The table below covers 8 crystals of space group P3m1. The minimum direct gaps in it were calculated with HSEsol, using the unnamed code. One thing to keep in mind: the structures were relaxed beforehand with a different method, PBEsol. The mean atomic mass isn't something we calculated. It follows directly from the formula.

| crystal | minimum direct gap (eV) | mean atomic mass (u) |
|---|---|---|
| In2TlP3 | 0.59 | 87.82 |
| AlGaInAs3 | 0.95 | 72.72 |
| GaBP2 | 1.16 | 35.62 |
| NaLiSe2 | 1.21 | 46.97 |
| ZnCdO2 | 1.38 | 52.45 |
| NaLiS2 | 2.23 | 23.51 |
| NaLiO2 | 3.95 | 15.48 |
| LaY2ScO6 | 5.40 | 45.77 |

If you sort by minimum direct gap, the mean atomic mass mostly goes down, so a larger minimum direct gap tends to come with a lower mean atomic mass. If you compare ZnCdO2 with GaBP2, it goes against the trend. ZnCdO2 has the larger minimum direct gap (1.38 eV against 1.16 eV), and still its mean atomic mass (52.45 u) is higher than that of GaBP2 (35.62 u).